The table below lists the Young's modulus, mean nearest-neighbour distance, lattice thermal conductivity at 300 K and maximum zone-centre phonon frequency without LO shift of 8 crystals that contain aluminium, calculated with PET-OMAD-S in UPET. Whether all of these crystals can be made is not something this type of calculation can answer, and some exist only on paper.

```
crystal      structure  Young's modulus (GPa)  mean nearest-neighbour distance (Å)  lattice thermal conductivity at 300 K (W/(m K))  max. phonon at Γ, no LO shift (cm⁻¹)
ScAl2GaN4         P2/m                    372                                 2.07                                               10                                 688.4
GaAlN2            R-3m                    396                                 2.05                                               17                                 665.5
Al3As2P          I-4m2                     95                                 2.42                                               41                                 419.2
Al2Ga4Sb3P3       P3m1                     77                                 2.45                                               12                                 411.9
AlAs          wurtzite                     91                                 2.46                                               57                                 355.1
Zn2AlAgSe4       I-42m                     63                                 2.44                                                4                                 354.1
Al2InAs3          Imm2                     79                                 2.48                                               18                                 345.0
AlGa4Sb5         I-4m2                     68                                 2.65                                               23                                 326.8
```

The highest Young's modulus here is that of GaAlN2, 396 GPa, and the lowest is found for Zn2AlAgSe4, 63 GPa. As the maximum zone-centre phonon frequency without LO shift becomes higher, the Young's modulus mostly becomes higher too, with some exceptions. ScAl2GaN4 and GaAlN2 go against this tendency. The maximum zone-centre phonon frequency without LO shift is higher for ScAl2GaN4 (688.4 cm⁻¹) than for GaAlN2 (665.5 cm⁻¹), whereas the Young's modulus of ScAl2GaN4, 372 GPa, is lower than that of GaAlN2, 396 GPa. For the 4 crystals that contain gallium, the mean Young's modulus comes to 228 GPa. For all other crystals it is 82 GPa.